Crystals of space group R3m: calculated densities of states near the Fermi level

Using LAK in VASP 6.6.1, we calculated the densities of states near the Fermi level of 8 crystals of space group R3m, which the table below summarizes. All structures used here were relaxed beforehand with PBEsol. The column of mean atomic mass is determined by the formula, not by the calculations.

| crystal | mean atomic mass (u) | DOS within 0.2 eV of the Fermi level (states/eV per atom) |
|---|---|---|
| Li4HgRh2Pb | 80.2 | 0.328 |
| Ni4AgPdSn2 | 85.8 | 0.597 |
| Al2Cu2Pt | 75.2 | 0.367 |
| LuScPCl | 71.6 | 0.354 |
| HfMoCN | 75.1 | 0.489 |
| Ag3Au3Sn2 | 144.0 | 0.245 |
| Ag3Au3Pb2 | 166.1 | 0.262 |
| Si7Pb | 50.5 | 0.102 |

Of the crystals in the table, Ni4AgPdSn2 has the highest density of states near the Fermi level (0.597 states/eV per atom) and Si7Pb the lowest density of states near the Fermi level (0.102 states/eV per atom). Ordering the crystals by mean atomic mass does not produce a recognizable trend in the density of states near the Fermi level. Crystals that contain lead, 3 in number, have a mean density of states near the Fermi level of 0.231 states/eV per atom, whereas the others have one of 0.410 states/eV per atom.